Computed mean nearest-neighbour distance, formation energy and density for crystals of four elements

The 9 crystals of four elements in the table were treated with MACE-MPA-0 in MACE, and their mean nearest-neighbour distance, formation energy and density are given as calculated.

```json
[
  {"crystal": "Zr2TiSnO8", "structure": "C222", "mean nearest-neighbour distance (Å)": 2.03, "formation energy (eV/atom)": -2.9606, "density (g/cm³)": 4.711},
  {"crystal": "ScGa2BN4", "structure": "P3m1", "mean nearest-neighbour distance (Å)": 1.83, "formation energy (eV/atom)": -0.6388, "density (g/cm³)": 4.806},
  {"crystal": "Ca2FeMoBi4", "structure": "P-4m2", "mean nearest-neighbour distance (Å)": 3.03, "formation energy (eV/atom)": -0.0744, "density (g/cm³)": 8.315},
  {"crystal": "TaNbAsP", "structure": "Pc", "mean nearest-neighbour distance (Å)": 2.55, "formation energy (eV/atom)": -0.7338, "density (g/cm³)": 9.552},
  {"crystal": "SiGePb2O8", "structure": "Pm", "mean nearest-neighbour distance (Å)": 1.95, "formation energy (eV/atom)": -1.4976, "density (g/cm³)": 7.630},
  {"crystal": "AgPbBO4", "structure": "I-4", "mean nearest-neighbour distance (Å)": 1.70, "formation energy (eV/atom)": -1.3104, "density (g/cm³)": 6.339},
  {"crystal": "RbInSiO4", "structure": "P6_3", "mean nearest-neighbour distance (Å)": 1.90, "formation energy (eV/atom)": -2.3065, "density (g/cm³)": 3.842},
  {"crystal": "InCd2SbO2", "structure": "I4/mmm", "mean nearest-neighbour distance (Å)": 2.38, "formation energy (eV/atom)": -0.6547, "density (g/cm³)": 7.259},
  {"crystal": "SrNiWAs2", "structure": "I-4m2", "mean nearest-neighbour distance (Å)": 2.65, "formation energy (eV/atom)": -0.4333, "density (g/cm³)": 7.834}
]
```

The mean nearest-neighbour distance ranges from 1.70 Å for AgPbBO4 to 3.03 Å for Ca2FeMoBi4. Ordered by density, the crystals fall roughly into the same order of mean nearest-neighbour distance. AgPbBO4 is an exception: its density is higher than that of Zr2TiSnO8 (6.339 g/cm³ against 4.711 g/cm³), yet its mean nearest-neighbour distance is smaller (1.70 Å against 2.03 Å).